## Crystals of space group P2/c: calculated band gap and lattice parameter a

The table below collects the band gap and lattice parameter a of 7 crystals of space group P2/c, all of which were calculated at the vdW-DF-cx level with SIESTA.

| crystal | band gap (eV) | a (Å) |
|---|---|---|
| SnCl4 | 1.969 | 6.2916 |
| TiCl4 | 2.406 | 6.0895 |
| TiBr4 | 1.662 | 6.4422 |
| ZrCl4 | 3.465 | 6.2892 |
| ZnWO4 | 2.793 | 4.6947 |
| HfCl4 | 3.841 | 6.2736 |
| SnI4 | 0.000 | 6.9077 |

On the whole, the lattice parameter a and the band gap move in opposite directions: where the lattice parameter a is larger, the band gap is usually smaller. One departure from the trend concerns ZrCl4 and TiCl4. Although the lattice parameter a of ZrCl4 is larger, at 6.2892 Å compared with 6.0895 Å, its band gap is larger, 3.465 eV against 2.406 eV. In the sequence TiCl4 6.0895 Å, ZrCl4 6.2892 Å, HfCl4 6.2736 Å, which differs only in one element taken from successive rows of a group, the lattice parameter a goes up at some steps and down at others.